### Volume per atom, band gap and density for a set of crystals that contain sodium

The table lists the volume per atom, band gap and density of 6 crystals that contain sodium, calculated with rVV10 in Quantum ESPRESSO 7.5. The mean atomic mass is derived from the formula of each crystal and is not a calculated quantity.

```
crystal  structure  volume per atom (Å³)  mean atomic mass (u)  band gap (eV)  density (g/cm³)
NaYF4         R-3m                  14.0                  31.3            6.4            3.711
Na2PtH6      Fm-3m                  10.7                  27.5            3.4            4.281
NaNbS2    P6_3/mmc                  18.2                  45.0            0.6            4.100
Na2O         Pn-3m                  21.2                  20.7            0.5            1.617
NaInO       P4/mmm                  17.4                  51.3            0.0            4.897
Na3Hg        Fm-3m                  28.1                  67.4            0.0            3.981
```

Crystals with a larger volume per atom tend to have a smaller band gap. Na2O and NaInO run against this tendency: Na2O has the larger volume per atom (21.2 Å³ against 17.4 Å³), yet its band gap is larger (0.5 eV against 0.0 eV).